Here are calculated values for 10 nitrogen vacancies, covering defect formation energy and density of states near the Fermi level, obtained with PBE using VASP 6.6.1.

```
crystal    crystal structure                                               defect  defect formation energy (eV)  DOS within 0.4 eV of the Fermi level (states/eV per atom)
TaMoN                 P4/nmm                          N vacancy, cell of 23 atoms                         2.796                                                      0.400
NbVN2                   Pmma   N vacancy (next to 2 Nb and 4 V), cell of 31 atoms                         2.347                                                      0.462
Ti2NbMoN4               P3m1           N vacancy (next to 6 Ti), cell of 31 atoms                         3.316                                                      0.549
Sc3TiN4                Pm-3m           N vacancy (next to 6 Sc), cell of 31 atoms                         3.659                                                      0.221
Hf4TiN5                 R-3m            N vacancy (site 2 of 3), cell of 29 atoms                         3.242                                                      0.360
Ta2N                   P-31m            N vacancy (site 2 of 2), cell of 26 atoms                         0.402                                                      0.442
Ta6CN2                 P-31m                          N vacancy, cell of 26 atoms                         3.315                                                      0.452
HfTiN                   Cmmm  N vacancy (next to 2 Hf and 4 Ti), cell of 23 atoms                         4.003                                                      0.587
SrN2                  I4/mmm                          N vacancy, cell of 23 atoms                         0.682                                                      0.544
HfNbN2                 P-6m2                          N vacancy, cell of 35 atoms                         2.824                                                      0.377
```

Looking at the defect formation energy, the extremes are the N vacancy in HfTiN at 4.003 eV and the N vacancy in Ta2N at 0.402 eV. There is no obvious connection between the defect formation energy and the density of states near the Fermi level across these crystals. The 4 crystals that contain titanium have a mean defect formation energy of 3.555 eV, against 2.061 eV for the rest.